**Crystals that contain indium: effective hole mass, volume per atom, density and formation energy**

Using VASP at the PBEsol level, we obtain the effective hole mass, volume per atom, density and formation energy for 11 crystals that contain indium. The table below summarizes them.

```
crystal         structure  hole mass (mₑ)  volume per atom (Å³)  density (g/cm³)  formation energy (eV/atom)
Sc5AlInN7              Cm            0.57                11.017              5.0                     −1.6034
Ga4InBN6             P3m1            0.57                11.113              6.1                     −0.3830
Al3GaIn2Sb2As4         Cm            0.09                26.517              4.8                     −0.2318
Al3In2Sb2As3           Cm            0.11                27.439              4.7                     −0.2069
ScAl2In3N6             Cm            1.18                13.505              5.4                     −0.7308
Sc5In2N7             Immm            0.49                11.602              5.6                     −1.4137
Al7InSb3As2P3          Pm            0.23                24.741              3.8                     −0.2750
Al2GaInSbAs3           P1            0.12                25.524              4.8                     −0.2622
YSc3GaInN6             Cm            0.59                11.754              5.8                     −1.2933
ScGa2InSe6             R3            0.66                22.941              5.6                     −0.7117
InBiS2               P3m1            0.55                35.745              4.5                     −0.1362
```

As a rule, though not without exception, the crystals with the higher formation energy also show the larger volume per atom. Compare Ga4InBN6 with ScAl2In3N6. The formation energy of Ga4InBN6 is higher (−0.3830 eV/atom against −0.7308 eV/atom), while its volume per atom is smaller (11.113 Å³ against 13.505 Å³). A mean volume per atom of 11.798 Å³ characterizes the 5 crystals that contain nitrogen, compared with 27.151 Å³ for the others. InBiS2 shows the largest volume per atom in the table (35.745 Å³), while Sc5AlInN7 shows the smallest (11.017 Å³).